The table below lists the density of states near the Fermi level and work function of 10 films that contain ruthenium, all calculated with PBEsol in GPAW. Before these calculations, the structures had been relaxed with PBE, which is another method.

```
crystal            crystal structure                     film  DOS within 0.2 eV of the Fermi level (states/eV per atom)  work function (eV)
Li5Ga6In4Ru5(110)                  –  11 Å, In at the surface                                                      0.523               4.293
Li5Ga6Ru5Ge4(110)                  –  11 Å, Ge at the surface                                                      0.544               4.331
ZnRuB4(110)                     Pmm2                    9.8 Å                                                      0.253               4.363
RhRu2(10-11)               CdI2 type                   11.0 Å                                                      1.321               4.736
CoRuSi2(110)                  P4/mmm                    8.2 Å                                                      0.421               4.801
RuRe(10-10)                    P-3m1                    9.5 Å                                                      0.902               4.805
Al2CoRu(110)                 Heusler                    6.2 Å                                                      1.057               4.851
NiRu(110)                          –   9 Å, Ru at the surface                                                      1.615               4.967
Pd2Pt2Ru(100)                      –   8 Å, Ru at the surface                                                      1.615               5.087
PtRu3(10-10)                       –   9 Å, Pt at the surface                                                      1.369               5.497
```

As a rule, a larger work function goes along with a higher density of states near the Fermi level in this table, though it doesn't hold for every pair. ZnRuB4(110) doesn't fit that tendency. Its work function is larger than that of Li5Ga6In4Ru5(110) (4.363 eV against 4.293 eV), yet its density of states near the Fermi level is lower (0.253 states/eV per atom against 0.523 states/eV per atom).